Listed here are 12 crystals that contain indium with their elastic constant C11 and formation energy. I obtained every value from MACE-MPA-0 calculations run in MACE 0.3.16.

| crystal | structure | C11 (GPa) | formation energy (eV/atom) |
|---|---|---|---|
| InN | rock salt | 275.29 | 0.2531 |
| Ga4InN5 | R-3m | 359.38 | 0.0553 |
| In2CO | R-3m | 189.49 | 0.0252 |
| In2Ni3Au | P-3m1 | 216.51 | −0.1092 |
| AlIn5PN5 | P3m1 | 158.42 | −0.1148 |
| Al2In3As3P2 | R3m | 112.24 | −0.3250 |
| In2TeS | R-3m | 56.80 | −0.3303 |
| LiInAgPd | F-43m | 81.17 | −0.3971 |
| ScInPdPt | F-43m | 126.34 | −0.9024 |
| NaLiIn2O2 | P4/mmm | 111.25 | −1.1121 |
| Cs2LiInI6 | P4/mmm | 29.90 | −1.1761 |
| In2Cd3O6 | R3m | 150.37 | −1.3810 |

- InN has the highest formation energy in the table, at 0.2531 eV/atom, and In2Cd3O6 the lowest, at −1.3810 eV/atom.
- Where the formation energy is higher, the elastic constant C11 tends to be higher too.
- In2TeS goes against this. Its formation energy is higher than that of In2Cd3O6 (−0.3303 eV/atom against −1.3810 eV/atom), yet its elastic constant C11 is lower (56.80 GPa against 150.37 GPa).
- The 3 crystals that contain nitrogen have a mean formation energy of 0.0645 eV/atom, against −0.6342 eV/atom for the others.